Crystals of space group R32 that contain selenium compared by formation energies

Below are 9 crystals of space group R32 that contain selenium with their formation energies. The values come from PBEsol calculations in VASP. The mean atomic mass is fixed by the formula and is not an output of the calculations.

| crystal | mean atomic mass (u) | formation energy (eV/atom) |
|---|---|---|
| Pd6TeSe5 | 96.7 | −0.307 |
| Pd6Te5Se | 113.0 | −0.360 |
| AlInSe3 | 75.7 | −0.623 |
| VAlSe3 | 63.0 | −0.703 |
| CsLiNb2Se6 | 79.9 | −0.728 |
| Mg3Zn3Se4O2 | 51.4 | −0.936 |
| YAlSe3 | 70.6 | −1.247 |
| LaYAl2Se6 | 75.6 | −1.255 |
| Mg3Zn3SeO5 | 35.7 | −1.730 |

- On the whole, the formation energy is higher where the mean atomic mass is higher.
- Compare LaYAl2Se6 with VAlSe3: the mean atomic mass is 75.6 u and 63.0 u respectively, so LaYAl2Se6 has the higher mean atomic mass, yet its formation energy is lower (−1.255 eV/atom against −0.703 eV/atom).
- AlInSe3 and LaYAl2Se6 have nearly the same mean atomic mass (75.7 u and 75.6 u) but clearly different formation energies (−0.623 eV/atom and −1.255 eV/atom).
- At −0.307 eV/atom, the formation energy of Pd6TeSe5 is the highest in the table. That of Mg3Zn3SeO5, −1.730 eV/atom, is the lowest.